### Table of band gap, formation energy and volume per atom: crystals that contain yttrium

Each row below is one of 12 crystals that contain yttrium, with its band gap, formation energy and volume per atom as calculated by VASP 6.6.1 using PBEsol.

```
crystal       structure  band gap (eV)  formation energy (eV/atom)  volume per atom (Å³)
Na3YF6           P2_1/c            6.6                       -3.28                  14.2
Y2Sc5N7            R-3m            0.0                       -1.99                  12.1
Y6AlGaCd2S14         P3            2.1                       -1.60                  20.4
NaYCo4O8          F-43m            0.9                       -1.59                  10.3
YAlN2              Pmmn            0.9                       -1.42                  11.5
KYHf2Se6           Amm2            0.2                       -1.25                  27.8
YGaTl2Se4          P2/m            0.0                       -0.83                  26.0
Y2AlSi2            Immm            0.0                       -0.80                  19.8
Ca2Y2Bi2C         P-6m2            0.0                       -0.35                  29.2
YCu           CsCl type            0.0                       -0.22                  20.1
YCo2Ir3            Cmmm            0.0                       -0.21                  15.2
Y3Al4Ni           Im-3m            0.0                       -0.19                  20.5
```

Of all entries, Na3YF6 has the lowest formation energy and Y3Al4Ni the highest, at -3.28 eV/atom and -0.19 eV/atom respectively. As a rule of thumb for this set, the larger the band gap, the lower the formation energy, with some exceptions. One exception is KYHf2Se6. Its band gap is larger than that of Y2Sc5N7 (0.2 eV against 0.0 eV), yet its formation energy is higher (-1.25 eV/atom against -1.99 eV/atom).